Status of the gap between filled and empty levels and maximum atomic spin moment calculations for point defects in crystals that contain nitrogen

The table below lists the gap between filled and empty levels and maximum atomic spin moment I have calculated so far for 18 point defects in crystals that contain nitrogen, using RPBE in SIESTA. The starting point was a set of structures relaxed earlier with PBE.

| crystal | crystal structure | defect | gap between filled and empty levels (eV) | max. spin moment of an atom (μB) |
|---|---|---|---|---|
| Si2GeN4 | Pm | Ge vacancy (site 2 of 2), cell of 27 atoms | 0.000 | 0.86 |
| Cs2CdFeC6N6 | Fm-3m | N vacancy, cell of 31 atoms | 0.000 | 0.80 |
| Ge3N4 | I-43d | Ge vacancy, cell of 27 atoms | 0.172 | 0.71 |
| InAlN2 | Pmn2_1 | In vacancy, cell of 31 atoms | 0.160 | 0.66 |
| Ga4InN5 | R3m | Ga vacancy (site 4 of 4), cell of 29 atoms | 0.090 | 0.62 |
| SrMg2N2 | P-3m1 | C-doped, cell of 30 atoms | 0.000 | 0.59 |
| Ga3InN4 | Pm | Ga vacancy (site 3 of 3), cell of 31 atoms | 0.226 | 0.57 |
| Si5GeN8 | I-4 | Si vacancy (site 2 of 2), cell of 27 atoms | 0.000 | 0.55 |
| Al2InN3 | Cmc2_1 | 5.56% C | 0.035 | 0.52 |
| TiPN3 | Amm2 | C-doped, cell of 30 atoms | 0.187 | 0.52 |
| BaSiN2 | Cmce | C-doped, cell of 32 atoms | 0.334 | 0.48 |
| AlN | wurtzite | H interstitial, cell of 37 atoms | 0.920 | 0.48 |
| Si3Ge3N8 | R3 | N vacancy (next to 1 Ge and 2 Si), cell of 27 atoms | 0.421 | 0.43 |
| Si3N4 | P31c | Si vacancy (site 2 of 2), cell of 27 atoms | 0.000 | 0.43 |
| SiGeN2O | Cm | 16.7% Bi | 0.302 | 0.29 |
| AlBN2 | Cm | N vacancy (site 3 of 4), −0.5% biaxial strain in the (001) plane, cell of 31 atoms | 0.313 | 0.23 |
| GaAlN2 | P3m1 | Pb-doped, cell of 36 atoms | 0.000 | 0.22 |
| ScAlN2 | R-3m | Sc vacancy, cell of 27 atoms | 0.000 | 0.13 |

I looked for a trend between gap between filled and empty levels and maximum atomic spin moment but found none that is clear in these data. Of the crystals in the table, the Ge vacancy in Si2GeN4 has the largest maximum atomic spin moment (0.86 μB) and the Sc vacancy in ScAlN2 the smallest maximum atomic spin moment (0.13 μB). Among the crystals that contain aluminium, 6 in all, the maximum atomic spin moment averages 0.37 μB, against 0.57 μB for the others.